We calculated the elastic constant C44, c-axis product of resistivity and mean free path and longitudinal speed of sound of 10 crystals that contain aluminium with PBEsol, using the unnamed plane-wave code. The results are given in the table.

```
crystal	structure	C44 (GPa)	c-axis product of resistivity and mean free path (×10⁻¹⁶ Ω m²)	longitudinal speed of sound (km/s)
AlRh2Mo	P4/mmm	174	14.989	6.67
AlNiRh	P3m1	73	18.555	6.22
Al2CuRh3	P4/mmm	125	16.264	6.18
Ti2AlCu	P3m1	60	53.554	6.08
AlRhRuW	P4mm	169	8.930	5.95
TiAl2Ag	I-4m2	52	7.424	5.83
TaAl2Ru	I-4m2	73	6.856	5.42
Al3NiAg2	P4/mmm	61	17.019	5.14
Hf2AlC	R-3m	86	60.966	5.13
TiAlAg2	P4mm	70	11.106	4.98
```

The c-axis product of resistivity and mean free path and the longitudinal speed of sound show no clear relation in this table. The largest c-axis product of resistivity and mean free path in the table is that of Hf2AlC, 60.966 ×10⁻¹⁶ Ω m². The smallest is that of TaAl2Ru, 6.856 ×10⁻¹⁶ Ω m².